r2SCAN calculations in the unnamed code gave the density, maximum zone-centre phonon frequency without LO shift and lattice parameter a listed here for 6 crystals with the half-Heusler structure that contain silver.

| crystal | density (g/cm³) | max. phonon at Γ, no LO shift (cm⁻¹) | a (Å) |
|---|---|---|---|
| LiAgO | 5.7 | 253 | 5.34 |
| AlCuAg | 6.5 | 238 | 5.87 |
| CuAgPt | 12.3 | 222 | 5.83 |
| CuAgSn | 8.4 | 182 | 6.12 |
| InCuAg | 8.3 | 178 | 6.12 |
| RbAgSe | 4.8 | 149 | 7.22 |

The highest density was found for CuAgPt, at 12.3 g/cm³. The lowest density was that of RbAgSe, at 4.8 g/cm³. No clear relation between density and lattice parameter a was found in this table.